The table below collects the calculated orbital moment of the most magnetic element and Young's modulus of 12 crystals of four elements, obtained with r2SCAN in the unnamed code.

<table>
<tr><th>crystal</th><th>structure</th><th>orbital moment of the most magnetic element (μB)</th><th>Young's modulus (GPa)</th></tr>
<tr><td>SrMnWO6</td><td>P312</td><td>-0.0185</td><td>129.7</td></tr>
<tr><td>BaSrMn2F12</td><td>R-3m</td><td>-0.0174</td><td>73.1</td></tr>
<tr><td>SrMnSeO6</td><td>P312</td><td>-0.0166</td><td>152.1</td></tr>
<tr><td>SrMnSO6</td><td>P312</td><td>-0.0160</td><td>168.9</td></tr>
<tr><td>MnInNiRh</td><td>Pmmm</td><td>0.0079</td><td>160.4</td></tr>
<tr><td>MnGaNiRh</td><td>Pmmm</td><td>0.0083</td><td>165.1</td></tr>
<tr><td>FeCu3Se2S2</td><td>P-42m</td><td>0.0357</td><td>51.5</td></tr>
<tr><td>ZnFe2Co4Si</td><td>P4/mmm</td><td>0.0372</td><td>282.1</td></tr>
<tr><td>ZnFe2Co4Si</td><td>P4/nmm</td><td>0.0388</td><td>275.6</td></tr>
<tr><td>CaCoNiGe2</td><td>I-4m2</td><td>0.0468</td><td>142.6</td></tr>
<tr><td>FeCu3Se2S2</td><td>Cmm2</td><td>0.0511</td><td>52.6</td></tr>
<tr><td>CaCoNiSn2</td><td>I-4m2</td><td>0.0712</td><td>67.0</td></tr>
</table>

- Judging from this table, the orbital moment of the most magnetic element says little about the Young's modulus.
- At the top of the range in orbital moment of the most magnetic element stands CaCoNiSn2 with 0.0712 μB, while SrMnWO6, with -0.0185 μB, sits at the bottom.
- Among the 6 crystals that contain manganese, the mean orbital moment of the most magnetic element is -0.0087 μB, compared with 0.0468 μB for the remaining ones.